Calculated maximum zone-centre phonon frequency without LO shift and density for crystals of four elements

The table lists maximum zone-centre phonon frequency without LO shift and density for 14 crystals of four elements, calculated with MACE-MPA-0 in MACE 0.3.16.

```
crystal             max. phonon at Γ, no LO shift (cm⁻¹)  density (g/cm³)
Na3Li2Ag3Se4 (Cm)                                    249            4.138
CaTi2ZnO6 (P4/mmm)                                   778            4.274
Mg2TiGeO6 (C2/m)                                     676            4.522
Ca2TiPbO6 (Fm-3m)                                    780            5.298
Ti2AlBiO6 (P4/mmm)                                   675            5.743
Mg2HfSn2O8 (C2/m)                                    666            5.817
In2CuBiSe2 (I-4m2)                                   181            6.157
Ba2TiMoO6 (Fm-3m)                                    687            6.230
HfTi2VO8 (P422)                                      684            6.238
Cd4Te2SeS (C2/m)                                     160            6.629
LaInPdO4 (I4mm)                                      591            7.324
RuPb2BiO6 (Fm-3m)                                    636            8.935
HfSnPb2O6 (R3m)                                      731            9.271
TaNi6SiGe (P-6)                                      317            9.750
```

Knowing the maximum zone-centre phonon frequency without LO shift of a crystal in this set says little about its density. Separating the table into crystals that contain titanium and those that do not gives mean densities of 5.384 g/cm³ for the 6 in the first group and 7.253 g/cm³ for the rest. In density, the table spans from Na3Li2Ag3Se4, at 4.138 g/cm³, up to TaNi6SiGe, at 9.750 g/cm³.